Elastic constant C13, mean nearest-neighbour distance and Poisson's ratio across a set of crystals of three elements

Below are the elastic constant C13, mean nearest-neighbour distance and Poisson's ratio of 13 crystals of three elements. All values were calculated with SevenNet-0 using SevenNet.

| crystal | C13 (GPa) | mean nearest-neighbour distance (Å) | Poisson's ratio |
|---|---|---|---|
| NaPF6 (R-3) | 13 | 1.72 | 0.2678 |
| KAsO2 (R-3m) | 53 | 2.33 | 0.2983 |
| Na8HfO6 (R-3) | 40 | 2.25 | 0.3063 |
| YAlO3 (R32) | 112 | 2.03 | 0.3073 |
| Ba2ZnS3 (P-6) | 9 | 2.55 | 0.3441 |
| ZrFeO3 (R3c) | 102 | 2.08 | 0.3522 |
| NiAgIr2 (P4mm) | 168 | 2.64 | 0.3534 |
| Hf3MoN4 (P-6m2) | 214 | 2.23 | 0.3571 |
| TiTaCo6 (P4/mmm) | 178 | 2.54 | 0.3629 |
| Co2NiCu (P-6m2) | 144 | 2.49 | 0.3680 |
| TaCo2Ag (P4/mmm) | 166 | 2.65 | 0.3847 |
| LuGaIn2 (P4/mmm) | 50 | 3.17 | 0.4025 |
| LaGaIn (P-6m2) | 42 | 2.95 | 0.4491 |

On the whole, the Poisson's ratio follows the mean nearest-neighbour distance upward, although some crystals may not fit the trend. Compare KAsO2 with ZrFeO3. The mean nearest-neighbour distance is larger for KAsO2 (2.33 Å against 2.08 Å), but the Poisson's ratio of KAsO2 is lower (0.2983 against 0.3522).